# Computed gap between filled and empty levels and maximum shift of a host atom for point defects in crystals that contain sulfur

The gap between filled and empty levels and maximum shift of a host atom of 9 point defects in crystals that contain sulfur were computed at the rev-vdW-DF2 level with CP2K. The table below gives the results.

```json
[
  {"crystal": "PtSn2Se5S", "crystal structure": "P3m1", "defect": "S-on-Sn antisite (site 2 of 2), cell of 36 atoms", "gap between filled and empty levels (eV)": 0.00, "max. shift of a host atom (Å)": 0.11},
  {"crystal": "Hf5SeS9", "crystal structure": "P3m1", "defect": "S vacancy (site 8 of 9), cell of 44 atoms", "gap between filled and empty levels (eV)": 0.00, "max. shift of a host atom (Å)": 0.31},
  {"crystal": "WS2", "crystal structure": "P6_3/mmc", "defect": "S vacancy, cell of 23 atoms", "gap between filled and empty levels (eV)": 0.44, "max. shift of a host atom (Å)": 0.05},
  {"crystal": "WMoSe3S", "crystal structure": "P3m1", "defect": "Mo vacancy, cell of 23 atoms", "gap between filled and empty levels (eV)": 0.00, "max. shift of a host atom (Å)": 0.07},
  {"crystal": "In2SeS", "crystal structure": "R3m", "defect": "S-on-Se antisite, cell of 28 atoms", "gap between filled and empty levels (eV)": 0.36, "max. shift of a host atom (Å)": 0.04},
  {"crystal": "W3Se2S4", "crystal structure": "P3m1", "defect": "S vacancy (site 1 of 4), cell of 35 atoms", "gap between filled and empty levels (eV)": 0.37, "max. shift of a host atom (Å)": 0.07},
  {"crystal": "PtSnS4", "crystal structure": "P2/m", "defect": "S vacancy (next to 2 Pt and 1 Sn), −2.25% biaxial strain in the (001) plane, cell of 23 atoms", "gap between filled and empty levels (eV)": 0.32, "max. shift of a host atom (Å)": 0.23},
  {"crystal": "W3MoS8", "crystal structure": "Pmm2", "defect": "Mo-on-W antisite (site 1 of 3), cell of 24 atoms", "gap between filled and empty levels (eV)": 0.88, "max. shift of a host atom (Å)": 0.01},
  {"crystal": "W3MoSe6S2", "crystal structure": "Cm", "defect": "Mo interstitial, cell of 25 atoms", "gap between filled and empty levels (eV)": 0.00, "max. shift of a host atom (Å)": 1.04}
]
```

In general, the gap between filled and empty levels was smaller where the maximum shift of a host atom was larger. The S vacancy in PtSnS4 (maximum shift of a host atom 0.23 Å, gap between filled and empty levels 0.32 eV) and the Mo vacancy in WMoSe3S (maximum shift of a host atom 0.07 Å, gap between filled and empty levels 0.00 eV) did not fit: the crystal with the larger maximum shift of a host atom had the larger gap between filled and empty levels. The mean gap between filled and empty levels was 0.12 eV for the 6 crystals that contain selenium and 0.55 eV for all other entries.